**Calculated formation energy, mean nearest-neighbour distance and density of crystals of space group Imm2**

The following 7 crystals of space group Imm2 are shown with formation energy, mean nearest-neighbour distance and density. The calculations used MACE-MPA-0+D3(BJ) and were run in MACE.

```
crystal     formation energy (eV/atom)  mean nearest-neighbour distance (Å)  density (g/cm³)
Zn2CdSnO4                        -1.18                               2.0749             5.85
BaSrHf2O6                        -3.62                               2.1966             7.93
TaNbN2                           -1.12                               2.2104            11.67
GaIn2AsP2                        -0.24                               2.4493             4.86
TaNbAs2                          -0.64                               2.5946            10.36
In5Sb2As2P                       -0.11                               2.6433             5.48
Al4GaSb5                         -0.09                               2.6554             4.52
```

- Of these crystals, TaNbN2 has the highest density, at 11.67 g/cm³. Al4GaSb5 has the lowest density, at 4.52 g/cm³.
- Most pairs of crystals follow one pattern. The one with the higher formation energy has the lower density.
- An exception is TaNbN2. It has a higher formation energy than BaSrHf2O6 (-1.12 eV/atom and -3.62 eV/atom), yet a higher density (11.67 g/cm³ and 7.93 g/cm³).